**Debye temperature and elastic constant C12 of crystals that contain tin**

We used GPAW with PBEsol to calculate the Debye temperature and elastic constant C12 of 17 crystals that contain tin. The table shows what came out.

| crystal | structure | elastic Debye temperature (K) | C12 (GPa) |
|---|---|---|---|
| SiSn3O8 | R-3 | 631.0 | 175.8 |
| SnO2 | rutile | 521.9 | 164.2 |
| TiCo2Sn | Heusler | 436.0 | 149.9 |
| Si7SnC8 | F-43m | 954.0 | 133.2 |
| CoSn | CsCl type | 177.3 | 132.2 |
| Mg4TiSnO8 | F-43m | 630.5 | 118.4 |
| SnO2 | I4_1/amd | 404.5 | 72.7 |
| Sr2SnPbO6 | Fm-3m | 435.4 | 69.8 |
| ScCuSn | half-Heusler | 370.1 | 57.6 |
| Ge3Sn2C | P3m1 | 300.4 | 47.2 |
| Sc3SnC | Pm-3m | 531.7 | 42.4 |
| Si3Sn5 | P-43m | 273.8 | 39.9 |
| CdSnPbTe3 | P3m1 | 174.4 | 33.3 |
| SnP | rock salt | 337.8 | 31.6 |
| Mg4GeSn | P4/mmm | 357.4 | 27.6 |
| CsRbSnF6 | P3m1 | 199.4 | 20.6 |
| KSnBi | P6_3mc | 148.3 | 16.9 |

- Si7SnC8 comes out with the highest Debye temperature in the table, 954.0 K, while KSnBi has the lowest, 148.3 K.
- When we compare the elastic constant C12 with the Debye temperature, we see that a higher elastic constant C12 usually comes with a higher Debye temperature.
- This does not hold for CoSn and Sc3SnC, though: the elastic constant C12 of CoSn is higher (132.2 GPa compared with 42.4 GPa), yet its Debye temperature is lower than that of Sc3SnC (177.3 K compared with 531.7 K).
- The same thing happens with TiCo2Sn and Mg4TiSnO8. Even though TiCo2Sn has the higher elastic constant C12, at 149.9 GPa versus 118.4 GPa, its Debye temperature is lower: 436.0 K for TiCo2Sn and 630.5 K for Mg4TiSnO8.
- For the 3 crystals in the table that contain silicon, the mean Debye temperature comes to 619.6 K. For all the others it is 358.9 K.
- If we only looked at the elastic constant C12, Si7SnC8 and CoSn would seem alike (133.2 GPa and 132.2 GPa), but the Debye temperature separates them clearly (954.0 K against 177.3 K).